Table of density, band gap and volume per atom for crystals that contain oxygen

For 10 crystals that contain oxygen, the density, band gap and volume per atom below were calculated with LDA using SIESTA.

| crystal | density (g/cm³) | band gap (eV) | volume per atom (Å³) |
|---|---|---|---|
| Sr3Ru2Br2O5 (I4/mmm) | 6.1 | 0.00 | 16.05 |
| ScAgO3 (P6_3cm) | 5.6 | 0.00 | 11.90 |
| HfNb2O6 (I4/mmm) | 8.4 | 0.00 | 10.09 |
| ZrHfNbMoO8 (P2) | 6.2 | 0.00 | 13.19 |
| Cr2Ag6BrClO8 (P4mm) | 6.1 | 0.83 | 15.05 |
| TiGe3O8 (Immm) | 5.7 | 1.46 | 9.61 |
| NaNbO3 (P4mm) | 4.5 | 1.56 | 12.11 |
| MgZnO2 (R-3m) | 5.5 | 2.90 | 9.24 |
| TiSiO4 (F-43m) | 1.9 | 4.16 | 20.23 |
| CsAlO2 (Fd-3m) | 4.9 | 4.63 | 16.18 |

A higher density tends to go with a smaller band gap. Cr2Ag6BrClO8 is an exception: its density is higher than that of ScAgO3 (6.1 g/cm³ against 5.6 g/cm³), yet its band gap is larger (0.83 eV against 0.00 eV). Calculations with LDA usually give smaller band gaps than measurements do.